# Calculated density and minimum direct gap of crystals of two elements

The following table holds the density and minimum direct gap of 10 crystals of two elements. All values come from calculations with r2SCAN+D3(BJ)-ATM in the unnamed code.

| crystal | structure | density (g/cm³) | minimum direct gap (eV) |
|---|---|---|---|
| SrF2 | fluorite | 4.330 | 7.7 |
| NaF | rock salt | 2.918 | 7.4 |
| CaCl2 | Pnnm | 2.233 | 6.1 |
| Ga2O3 | R-3c | 6.491 | 3.9 |
| CaC2 | C2/m | 2.223 | 3.1 |
| TiO2 | P2_1/c | 4.605 | 2.7 |
| ScN | rock salt | 4.336 | 1.3 |
| In2O3 | Fdd2 | 7.598 | 1.3 |
| NbN | I4_1md | 8.217 | 0.9 |
| Sn3N4 | I-43d | 6.648 | 0.6 |

The table shows a tendency for the minimum direct gap to decrease as the density increases. A comparison of SrF2 and CaC2 runs against this tendency. SrF2 has the higher density of the two (4.330 g/cm³ against 2.223 g/cm³), while its minimum direct gap (7.7 eV) is larger than that of CaC2 (3.1 eV). A further exception appears for Ga2O3 and ScN. Although Ga2O3 has the higher density, with 6.491 g/cm³ against 4.336 g/cm³ for ScN, the calculation gives Ga2O3 a minimum direct gap of 3.9 eV, which is larger than the 1.3 eV of ScN.